This table holds calculated density and mean nearest-neighbour distance for 11 crystals that contain lithium. The method is PBE+D3(BJ), and the program is VASP. The mean atomic mass is derived from the formula alone.

```json
[
  {"crystal": "LiTlSO", "structure": "P4/nmm", "density (g/cm³)": 6.804, "mean nearest-neighbour distance (Å)": 2.33, "mean atomic mass (u)": 65},
  {"crystal": "LiHO", "structure": "P4/nmm", "density (g/cm³)": 1.592, "mean nearest-neighbour distance (Å)": 1.29, "mean atomic mass (u)": 8},
  {"crystal": "LiAgAu2Br8", "structure": "P-1", "density (g/cm³)": 5.952, "mean nearest-neighbour distance (Å)": 2.53, "mean atomic mass (u)": 96},
  {"crystal": "Li2CdPb", "structure": "F-43m", "density (g/cm³)": 6.899, "mean nearest-neighbour distance (Å)": 2.97, "mean atomic mass (u)": 83},
  {"crystal": "LiIn2", "structure": "CdI2 type", "density (g/cm³)": 5.971, "mean nearest-neighbour distance (Å)": 2.92, "mean atomic mass (u)": 79},
  {"crystal": "Li2TeH2O", "structure": "Pm", "density (g/cm³)": 3.480, "mean nearest-neighbour distance (Å)": 1.57, "mean atomic mass (u)": 27},
  {"crystal": "LiAsBr4", "structure": "R-3m", "density (g/cm³)": 4.630, "mean nearest-neighbour distance (Å)": 2.72, "mean atomic mass (u)": 67},
  {"crystal": "Li3AuH4O4", "structure": "Cm", "density (g/cm³)": 4.458, "mean nearest-neighbour distance (Å)": 1.32, "mean atomic mass (u)": 24},
  {"crystal": "Li2Sn5", "structure": "P4/mbm", "density (g/cm³)": 6.260, "mean nearest-neighbour distance (Å)": 2.99, "mean atomic mass (u)": 87},
  {"crystal": "LiSbBr2F2", "structure": "Pmn2_1", "density (g/cm³)": 4.552, "mean nearest-neighbour distance (Å)": 2.24, "mean atomic mass (u)": 54},
  {"crystal": "LiNbNCl", "structure": "P-6m2", "density (g/cm³)": 4.902, "mean nearest-neighbour distance (Å)": 2.24, "mean atomic mass (u)": 37}
]
```

- Of all entries, Li2Sn5 has the largest mean nearest-neighbour distance (2.99 Å) and LiHO the smallest (1.29 Å).
- By and large, the crystals with the higher mean atomic mass are also those with the larger mean nearest-neighbour distance.
- Against this tendency, the mean atomic mass of LiAgAu2Br8 exceeds that of Li2CdPb (96 u against 83 u), while its mean nearest-neighbour distance is smaller: 2.53 Å against 2.97 Å.